What the table holds is the electron affinity and band gap of 8 films that contain germanium, and every value comes from an HSE06@PBE calculation run in GPAW. These calculations start from structures relaxed earlier with another method, namely PBEsol.

```
crystal      crystal structure              film  electron affinity (eV)  band gap (eV)
GeSnN2(010)               Ima2             7.7 Å                     3.0          2.011
Si2Ge(010)                Imma   5.8 Å, H-capped                     2.9          2.012
MgGeN2(100)             Pna2_1            13.7 Å                     3.1          2.707
GeS2(110)                I-42d             9.8 Å                     4.3          3.099
GeC(10-10)            wurtzite  11.2 Å, H-capped                     1.4          3.512
MgGeO3(100)               Pnma            10.3 Å                     4.0          3.752
GeO2(100)               rutile             6.6 Å                     5.8          4.025
SiGeO4(010)                 Pc            21.2 Å                     4.5          4.887
```

If we look down the band gap column, SiGeO4(010) has the largest band gap, 4.887 eV, while GeSnN2(010) has the smallest band gap, 2.011 eV. There's a trend here: go to a larger band gap and the electron affinity tends to be larger too. One exception is GeC(10-10) against GeSnN2(010): GeC(10-10) has the larger band gap (3.512 eV against 2.011 eV), yet its electron affinity is smaller, 1.4 eV against 3.0 eV. Here's one grouping: 3 crystals that contain oxygen, with a mean band gap of 4.221 eV, and the others, with a mean of 2.668 eV.